### Calculated density and volume per atom for crystals of space group P-3m1

With PBE in the unnamed code, the density and volume per atom were calculated for 9 crystals of space group P-3m1. The results are listed in the table. The column of mean atomic mass comes from the formula, not from the calculations.

| crystal | mean atomic mass (u) | density (g/cm³) | volume per atom (Å³) |
|---|---|---|---|
| Ni3H2 | 35.62 | 8.06 | 7.34 |
| AlGa5N6 | 38.30 | 6.70 | 9.50 |
| TiW2N3 | 76.26 | 12.64 | 10.02 |
| Hf2H5 | 51.72 | 8.15 | 10.54 |
| Fe2Pt | 102.26 | 12.67 | 13.40 |
| Al5TeO4 | 32.65 | 3.91 | 13.87 |
| NaH | 12.00 | 1.40 | 14.22 |
| Os3N2 | 119.74 | 12.98 | 15.32 |
| Ge | 72.63 | 5.05 | 23.88 |

The mean atomic mass and the volume per atom are not related in any clear way here. Of all entries, the volume per atom of Ge is largest (23.88 Å³). That of Ni3H2 is smallest (7.34 Å³).

Volumes calculated with PBE are usually slightly larger than measured ones. As a result, densities are slightly too low.